I calculated maximum gap near the Fermi level and outward shift of the neighbours for 9 point defects in crystals that contain oxygen with r2SCAN, using the unnamed plane-wave code. The results are collected in the table below.

| crystal | crystal structure | defect | max. gap near the Fermi level (eV) | mean outward shift of neighbours (Å) |
|---|---|---|---|---|
| SnO2 | P3_221 | O vacancy, cell of 26 atoms | 2.5 | -0.257 |
| BaSrZrTiO6 | F-43m | Zr-on-Ba antisite, cell of 40 atoms | 2.8 | -0.106 |
| Al2CuAuO4 | P-6m2 | O vacancy (next to 3 Al and 1 Cu), cell of 31 atoms | 1.4 | -0.085 |
| Mg2ZnCdO4 | Cm | O vacancy (site 2 of 8), cell of 31 atoms | 1.6 | -0.029 |
| Ba2LaTaO6 | R-3 | O vacancy, cell of 29 atoms | 3.0 | 0.008 |
| Al2GaInO6 | R3 | In vacancy, cell of 39 atoms | 3.1 | 0.091 |
| InBO3 | R-3c | In vacancy, cell of 39 atoms | 3.4 | 0.114 |
| ZrTi2Pb3O9 | Cmm2 | Zr-on-Ti antisite, cell of 30 atoms | 2.7 | 0.144 |
| Mg2Al3GaO8 | R-3m | Al vacancy, cell of 27 atoms | 4.0 | 0.192 |

The largest value of outward shift of the neighbours in this set, 0.192 Å, is that of the Al vacancy in Mg2Al3GaO8. The smallest, -0.257 Å, is that of the O vacancy in SnO2. As a rule, the outward shift of the neighbours is larger where the maximum gap near the Fermi level is larger, though not in every case. This does not hold for the O vacancy in SnO2 and the O vacancy in Al2CuAuO4. Although the O vacancy in SnO2 has the larger maximum gap near the Fermi level (2.5 eV against 1.4 eV), its outward shift of the neighbours of -0.257 Å is smaller than that of the O vacancy in Al2CuAuO4, -0.085 Å. I also find the tendency broken by the Zr-on-Ba antisite in BaSrZrTiO6 and the O vacancy in Mg2ZnCdO4. The maximum gap near the Fermi level of the Zr-on-Ba antisite in BaSrZrTiO6 is larger, 2.8 eV compared with 1.6 eV, but its outward shift of the neighbours of -0.106 Å is smaller than the -0.029 Å of the O vacancy in Mg2ZnCdO4.